**Change in volume per atom and distance to the site's neighbours in point defects in crystals that contain oxygen**

The table lists the change in volume per atom and distance to the site's neighbours of 10 point defects in crystals that contain oxygen. All values were calculated with PET-OMat-S+D3(BJ) in UPET.

| crystal | crystal structure | defect | change in volume (%) | mean distance to neighbours (Å) |
|---|---|---|---|---|
| ZnCoO3 | R-3 | Ga-doped, cell of 40 atoms | −0.43 | 1.93 |
| MgZnO2 | Cm | 11.1% Li, −2% biaxial strain in the (10-10) plane | −0.18 | 1.97 |
| LiTa2AgO6 | R3 | Nb-doped, cell of 40 atoms | 0.15 | 2.02 |
| TiSi2O6 | C222 | 16.7% N | 0.93 | 1.68 |
| BaTiO3 | Pmm2 | 25% Nb, −1% biaxial strain in the (100) plane | 1.29 | 2.02 |
| Si2GeSnO8 | Pmmm | Bi-doped, cell of 48 atoms | 1.44 | 2.07 |
| Si2N2O | Cmc2_1 | Ge-doped, cell of 40 atoms | 1.77 | 2.27 |
| Sr3Ti2O7 | I4/mmm | Bi-doped, cell of 48 atoms | 3.29 | 2.14 |
| MgO | rock salt | 12.5% Bi | 15.85 | 2.37 |
| Mg2As2O7 | C2/m | 14.3% P | 19.28 | 2.32 |

MgO with 12.5% Bi has the largest distance to the site's neighbours in the table, 2.37 Å. TiSi2O6 with 16.7% N has the smallest, 1.68 Å. The change in volume per atom tends to follow the distance to the site's neighbours. When the distance to the site's neighbours is larger, the change in volume per atom is mostly larger. MgZnO2 with 11.1% Li and TiSi2O6 with 16.7% N break the pattern. The distance to the site's neighbours is 1.97 Å for MgZnO2 with 11.1% Li and 1.68 Å for TiSi2O6 with 16.7% N. The change in volume per atom is −0.18 % for MgZnO2 with 11.1% Li and 0.93 % for TiSi2O6 with 16.7% N, so that of MgZnO2 with 11.1% Li is smaller. Among these crystals, 3 contain magnesium. Their mean distance to the site's neighbours is 2.22 Å. For the rest it is 2.02 Å.